Runs in UPET 0.3.1 with PET-OMAD-S gave the surface energy and mean nearest-neighbour distance of the 13 films with (11-20) faces listed in the table.

| crystal | crystal structure | film | surface energy (J/m²) | mean nearest-neighbour distance (Å) |
|---|---|---|---|---|
| SnPbTeS(11-20) | R3m | 4.3 Å | 0.2 | 2.725 |
| Cd2TeSe(11-20) | P3m1 | 6.8 Å | 0.3 | 2.636 |
| GeSnTe2(11-20) | C2/m | 4.3 Å | 0.3 | 2.803 |
| NaLiCl2(11-20) | R-3m | 11.3 Å | 0.3 | 2.497 |
| Cd4SeS3(11-20) | P3m1 | 6.4 Å | 0.4 | 2.486 |
| GaIn2Sb3(11-20) | P3m1 | 4.5 Å | 0.4 | 2.701 |
| GaBSb2(11-20) | R3m | 4.0 Å | 0.5 | 2.297 |
| Si2Ge3C(11-20) | P3m1 | 7.4 Å | 1.0 | 2.144 |
| Al3Ir(11-20) | P6_3/mmc | 6.4 Å | 1.4 | 2.484 |
| MgSnN2(11-20) | R3m | 5.1 Å | 1.5 | 1.995 |
| CoAgO2(11-20) | R-3m | 5.7 Å | 1.5 | 1.889 |
| MoP(11-20) | WC type | 8.0 Å | 2.6 | 2.401 |
| TaP(11-20) | WC type | 11.5 Å | 2.6 | 2.492 |

The mean nearest-neighbour distance was largest for GeSnTe2(11-20) (2.803 Å) and smallest for CoAgO2(11-20) (1.889 Å). In most cases, a crystal with a larger mean nearest-neighbour distance showed a lower surface energy. One case ran the other way: TaP(11-20), with the larger mean nearest-neighbour distance (2.492 Å against 2.144 Å for Si2Ge3C(11-20)), had a surface energy of 2.6 J/m², higher than the 1.0 J/m² of Si2Ge3C(11-20). NaLiCl2(11-20) and TaP(11-20) had nearly the same mean nearest-neighbour distance (2.497 Å and 2.492 Å) but clearly different values of surface energy (0.3 J/m² and 2.6 J/m²).